**Table of minimum direct gap and effective hole mass for crystals of space group Cmc2_1 that contain oxygen**

We calculated the minimum direct gap and effective hole mass of 13 crystals of space group Cmc2_1 that contain oxygen. The method was PBEsol, and the program was VASP 6.6.1.

```
crystal   minimum direct gap (eV)  hole mass (mₑ)
Li2SiO3                      5.46             2.4
La2Hf2O7                     3.98             1.9
LuTaO4                       3.77             1.8
TiAl2O5                      3.37             1.6
Na2GeO3                      3.32             3.3
Mg3Ge2O7                     3.29             3.9
Li2SnO3                      2.08             1.3
Cu2SiO3                      1.50             1.8
Si2P2O                       1.48             0.7
Ge3N2O3                      1.35             0.9
Si2As2O                      1.21             0.6
In4CO4                       1.10             0.5
Ge2As2O                      0.76             0.4
```

The effective hole mass is largest for Mg3Ge2O7 (3.9 mₑ) and smallest for Ge2As2O (0.4 mₑ). The minimum direct gap and the effective hole mass tend to rise together. A larger minimum direct gap usually comes with a larger effective hole mass. Compare La2Hf2O7 and Mg3Ge2O7: minimum direct gap 3.98 eV and 3.29 eV, effective hole mass 1.9 mₑ and 3.9 mₑ. Here the crystal with the larger minimum direct gap has the smaller effective hole mass, against the trend. LuTaO4 and Na2GeO3 also break the trend. The minimum direct gap of LuTaO4 is larger, at 3.77 eV against 3.32 eV. But the effective hole mass of LuTaO4 is smaller, at 1.8 mₑ against 3.3 mₑ. TiAl2O5 and Na2GeO3 are close in minimum direct gap, with 3.37 eV and 3.32 eV. In effective hole mass they are far apart, at 1.6 mₑ and 3.3 mₑ.